Calculated ionisation energy, minimum direct gap and electron affinity for films that contain germanium

The table lists 12 films that contain germanium together with their ionisation energy, minimum direct gap and electron affinity. All values were calculated with HSEsol in VASP. The atomic positions and cell shapes had already been relaxed with PBE. The present calculations start from those structures.

| crystal | crystal structure | film | ionisation energy (eV) | minimum direct gap (eV) | electron affinity (eV) |
|---|---|---|---|---|---|
| GeSnSb2Te5(010) | Cm | 12.4 Å | 4.868 | 0.79 | 4.1 |
| Ge6As2N4O3(110) | – | 9 Å, As at the surface | 5.959 | 1.15 | 5.0 |
| Ge6P2N4O3(110) | – | 9 Å, P at the surface | 6.115 | 1.23 | 4.9 |
| Si2Ge3Sn(100) | I-4m2 | 8.2 Å, H-capped | 4.831 | 1.48 | 3.4 |
| Ge2SnTeSe2(11-20) | P3m1 | 4.1 Å | 5.394 | 1.69 | 3.9 |
| SiGe(110) | zinc blende | 7.9 Å, H-capped | 5.049 | 1.85 | 3.2 |
| Ge5Sn(110) | C2/m | 7.9 Å, H-capped | 5.260 | 1.93 | 3.3 |
| GeSe2(110) | I-42d | 12.9 Å | 6.860 | 2.34 | 4.5 |
| GeO2(0001) | P3_121 | 5.8 Å | 9.417 | 3.45 | 6.0 |
| Li4SiGeS6(010) | Cm | 11.8 Å | 6.748 | 3.57 | 3.3 |
| ZrGeO4(100) | I-4m2 | 7.7 Å | 7.899 | 4.59 | 3.6 |
| SiGeO4(001) | P2_1/c | 7.1 Å | 8.542 | 4.87 | 3.7 |

Sorting the rows by ionisation energy reveals a pattern. Crystals whose ionisation energy is higher tend to have a minimum direct gap that is larger, though not in every case. Not every pair fits. Compare Ge6As2N4O3(110) (ionisation energy 5.959 eV, minimum direct gap 1.15 eV) with SiGe(110) (ionisation energy 5.049 eV, minimum direct gap 1.85 eV). The ionisation energy is higher for Ge6As2N4O3(110), and yet the minimum direct gap is smaller.